## Crystals that contain indium: formation energy, density and volume per atom

This table summarizes calculated values of formation energy, density and volume per atom for 8 crystals that contain indium. Each value comes from PET-OMAD-S, as implemented in UPET.

```
crystal            formation energy (eV/atom)  density (g/cm³)  volume per atom (Å³)
GaIn2AsP2 (Cm)                        -0.2393             4.94                  24.4
In3Ag3TeSe5 (Cm)                      -0.2954             7.34                  22.4
Al2In2As3P (R3m)                      -0.3063             4.52                  24.8
ScGa2InN4 (R3m)                       -0.5241             6.93                  10.6
YSc4InN6 (Pm)                         -1.6469             5.44                  11.9
Al2GaInSb4 (Pm)                       -0.0977             4.98                  30.3
In2AsP (P2_13)                        -0.0939             5.72                  24.4
YScIn2N4 (P4/mmm)                     -0.8481             6.83                  12.7
```

Crystals with a higher density tend to have a smaller volume per atom. An example of an exception is provided by In3Ag3TeSe5 and YSc4InN6. The density is higher for In3Ag3TeSe5 (7.34 g/cm³) than for YSc4InN6 (5.44 g/cm³), but the volume per atom is larger for In3Ag3TeSe5, at 22.4 Å³ against 11.9 Å³. The atoms of In3Ag3TeSe5 are heavier on average than those of YSc4InN6, at 99.2 u against 39.0 u. Because density is mean atomic mass over volume per atom, this is why In3Ag3TeSe5 is denser even though its volume per atom is larger. The highest density in the table belongs to In3Ag3TeSe5 (7.34 g/cm³), and the lowest to Al2In2As3P (4.52 g/cm³).